Crystals of three elements: volume per atom and Fermi velocity

This table gathers calculated volume per atom and Fermi velocity for 10 crystals of three elements. The calculations were done in the unnamed plane-wave code with r2SCAN+SOC.

| crystal | structure | volume per atom (Å³) | mean Fermi velocity (×10⁵ m/s) |
|---|---|---|---|
| InBSb2 | P3m1 | 26.0 | 4.177 |
| SrAlGe | P-6m2 | 25.5 | 6.175 |
| PdTeSe | P3m1 | 22.6 | 5.614 |
| BaNiIr2 | R3m | 22.6 | 1.181 |
| TaInS2 | P-6m2 | 20.9 | 5.257 |
| HfTaCu2 | P-6m2 | 16.0 | 2.928 |
| InCu2Ag | F-43m | 15.4 | 13.338 |
| Fe2SeS | P-6m2 | 13.3 | 2.635 |
| HfNbN2 | Pmm2 | 11.3 | 3.306 |
| TaMoN2 | Pmm2 | 10.4 | 4.470 |

We see no clear link between the Fermi velocity and the volume per atom among these crystals. Among the crystals that contain indium, 3 in all, the mean Fermi velocity is 7.591 ×10⁵ m/s, while the remaining crystals average 3.758 ×10⁵ m/s.